Listed below are 9 crystals of two elements together with their density and mean nearest-neighbour distance. These quantities were computed with SevenNet-0, and the calculations were run in SevenNet 0.13.0. The column for mean atomic mass is derived from the composition of each crystal rather than from the calculations.

```json
[
  {"crystal": "WSn2", "structure": "P6_222", "density (g/cm³)": 11.66, "mean atomic mass (u)": 140.4, "mean nearest-neighbour distance (Å)": 2.8411},
  {"crystal": "SnSe2", "structure": "Fd-3m", "density (g/cm³)": 5.44, "mean atomic mass (u)": 92.2, "mean nearest-neighbour distance (Å)": 2.7502},
  {"crystal": "W3Mo", "structure": "P2/m", "density (g/cm³)": 16.63, "mean atomic mass (u)": 161.9, "mean nearest-neighbour distance (Å)": 2.7336},
  {"crystal": "AlSb", "structure": "zinc blende", "density (g/cm³)": 4.08, "mean atomic mass (u)": 74.4, "mean nearest-neighbour distance (Å)": 2.6981},
  {"crystal": "CoRh3", "structure": "Cu3Au type", "density (g/cm³)": 11.39, "mean atomic mass (u)": 91.9, "mean nearest-neighbour distance (Å)": 2.6658},
  {"crystal": "SrF2", "structure": "fluorite", "density (g/cm³)": 4.13, "mean atomic mass (u)": 41.9, "mean nearest-neighbour distance (Å)": 2.5400},
  {"crystal": "TiS", "structure": "NiAs type", "density (g/cm³)": 4.45, "mean atomic mass (u)": 40.0, "mean nearest-neighbour distance (Å)": 2.4809},
  {"crystal": "FeNi", "structure": "Fmmm", "density (g/cm³)": 8.45, "mean atomic mass (u)": 57.3, "mean nearest-neighbour distance (Å)": 2.4678},
  {"crystal": "Mg3N", "structure": "P6_322", "density (g/cm³)": 2.27, "mean atomic mass (u)": 21.7, "mean nearest-neighbour distance (Å)": 2.2015}
]
```

Of all the entries, W3Mo shows the highest density (16.63 g/cm³), while Mg3N shows the lowest density (2.27 g/cm³). A higher mean atomic mass is, for the most part, accompanied by a higher density. A counterexample is provided by AlSb and TiS. With a mean atomic mass of 74.4 u, AlSb exceeds the 40.0 u of TiS in this respect, yet its density is lower: 4.08 g/cm³, as opposed to 4.45 g/cm³ for TiS. AlSb has heavier atoms than TiS and is nevertheless less dense. The explanation lies in the volume per atom, which is 30.239 Å³ for AlSb and 14.914 Å³ for TiS, since density is the ratio of mean atomic mass to volume per atom. For SnSe2 the mean atomic mass is 92.2 u and for CoRh3 it is 91.9 u, almost the same value, while the density amounts to 5.44 g/cm³ for the former and 11.39 g/cm³ for the latter.